For 7 point defects in crystals that contain phosphorus, the distance to the site's neighbours and change in volume per atom given below were calculated with r2SCAN using the unnamed code.

| crystal | crystal structure | defect | mean distance to neighbours (Å) | change in volume (%) |
|---|---|---|---|---|
| CuPN2 | I-42d | 25% Mo | 1.9374 | 6.70 |
| GaAlP2 | R3m | N-doped, cell of 28 atoms | 1.9608 | -4.49 |
| Cu2PS4 | I-42m | Sb-doped, cell of 56 atoms | 2.3656 | 0.62 |
| CdSiP2 | I-42d | Pd-doped, cell of 40 atoms | 2.3856 | -1.46 |
| Al4Ga4As3P5 | Cm | Si-doped, cell of 32 atoms | 2.4049 | 0.70 |
| Ga5In2P7 | Imm2 | 10% Hg | 2.5087 | 1.41 |
| Ga2In5As5P2 | R3m | S-doped, cell of 42 atoms | 2.6058 | 0.66 |

Change in volume per atom and distance to the site's neighbours are not clearly related in these crystals.